For 8 films with (100) faces, we calculated the band gap and ionisation energy with PBE as implemented in GPAW 26.7.0.

```
crystal          crystal structure             film  band gap (eV)  ionisation energy (eV)
SiGe(100)                     Pmma  5.9 Å, H-capped          1.567                     4.8
Cd4PbSe5(100)                 Imm2            8.9 Å          1.293                     5.2
Cd2HgTe2Se(100)              I-4m2            4.6 Å          1.503                     5.3
MgBe2Pb2S5(100)               C2/m           12.9 Å          0.856                     5.4
Te5Se(100)                      C2            5.8 Å          0.232                     5.5
AlIn2Cu3O6(100)               C2/m           14.3 Å          0.150                     5.7
SiO2(100)                 I4_1/amd            5.3 Å          3.941                     6.9
SnO2(100)                   rutile           12.1 Å          1.378                     8.0
```

In this table, the ionisation energy and the band gap show no clear relation. The ionisation energy is highest for SnO2(100) and lowest for SiGe(100). Separating the 3 crystals that contain oxygen from the rest gives mean ionisation energy values of 6.9 eV and 5.2 eV, respectively.